We calculated the degree of spin polarisation near the Fermi level, density, density of states near the Fermi level and maximum atomic spin moment for 12 crystals of space group R3 that contain oxygen with PBE in VASP. The results are given in the table.

| crystal | degree of spin polarisation (%) | density (g/cm³) | DOS within 0.2 eV of the Fermi level (states/eV per atom) | max. spin moment of an atom (μB) |
|---|---|---|---|---|
| ScRuBi2O6 | 97.66 | 8.2 | 0.5 | 0.8 |
| TiRu2BiO6 | 71.60 | 7.7 | 0.5 | 0.5 |
| Li2TaOsO6 | 33.22 | 7.5 | 0.3 | 1.8 |
| La2RuBiO6 | 98.75 | 7.5 | 0.5 | 0.8 |
| HfMnNi2O6 | 8.28 | 7.2 | 0.8 | 1.3 |
| VAl2BiO6 | 100.00 | 6.4 | 0.5 | 1.9 |
| Sc2RuBiO6 | 98.51 | 6.4 | 0.5 | 0.8 |
| MnIn2FeO6 | 95.52 | 6.4 | 0.6 | 3.6 |
| VCuGe2O6 | 99.99 | 5.7 | 0.6 | 2.0 |
| ScNi2RuO6 | 3.76 | 5.7 | 0.8 | 1.3 |
| Ti2CrNiO6 | 72.25 | 4.9 | 0.5 | 2.7 |
| MnAl3O6 | 100.00 | 4.2 | 0.4 | 3.7 |

The largest maximum atomic spin moment in the table belonged to MnAl3O6, at 3.7 μB, while TiRu2BiO6 had the smallest maximum atomic spin moment, at 0.5 μB. The table showed a tendency for the maximum atomic spin moment to be smaller in crystals whose density was higher. This did not hold for Li2TaOsO6 and Sc2RuBiO6. Although the density was higher for Li2TaOsO6 (7.5 g/cm³) than for Sc2RuBiO6 (6.4 g/cm³), the maximum atomic spin moment of Li2TaOsO6 (1.8 μB) was larger than that of Sc2RuBiO6 (0.8 μB). For the 5 entries that contain ruthenium, the mean maximum atomic spin moment came to 0.8 μB, whereas the other entries gave 2.4 μB.